This entry collects 12 films with (11-20) faces. For each one I list the mean nearest-neighbour distance and ionisation energy, calculated in Quantum ESPRESSO 7.5 at the PBEsol level.

```
crystal             crystal structure    film  mean nearest-neighbour distance (Å)  ionisation energy (eV)
CaAlAs(11-20)                    P3m1   4.0 Å                               2.5995                   3.796
ScAlN2(11-20)                    P3m1   5.0 Å                               1.8903                   4.346
GaInBi2(11-20)                   P3m1   9.2 Å                               2.7723                   4.372
Si2GeC(11-20)                    P3m1   3.4 Å                               1.9202                   4.892
MgGeN2(11-20)                     R3m   9.6 Å                               1.8566                   4.912
In4AsP2N(11-20)                   R3m   6.1 Å                               2.3844                   5.052
GaBN2(11-20)                      R3m   7.2 Å                               1.6052                   5.164
Cd2Hg2Te3Se(11-20)               P3m1  11.3 Å                               2.7214                   5.220
MgSnCS(11-20)                     R3m   3.8 Å                               2.1349                   5.274
GaP(11-20)                   wurtzite   7.7 Å                               2.3179                   5.552
ZnCdTe2(11-20)                   P3m1   4.4 Å                               2.6115                   5.607
Hg2AsI(11-20)                     R3m   4.5 Å                               2.5978                   5.644
```

The ionisation energy of Hg2AsI(11-20), 5.644 eV, is the highest ionisation energy here, while that of CaAlAs(11-20), 3.796 eV, is the lowest ionisation energy. I checked whether the ionisation energy tracks the mean nearest-neighbour distance, and in this set it does not in any clear way. The mean nearest-neighbour distance hardly separates CaAlAs(11-20) from ZnCdTe2(11-20) (2.5995 Å against 2.6115 Å), while the ionisation energy does: 3.796 eV against 5.607 eV.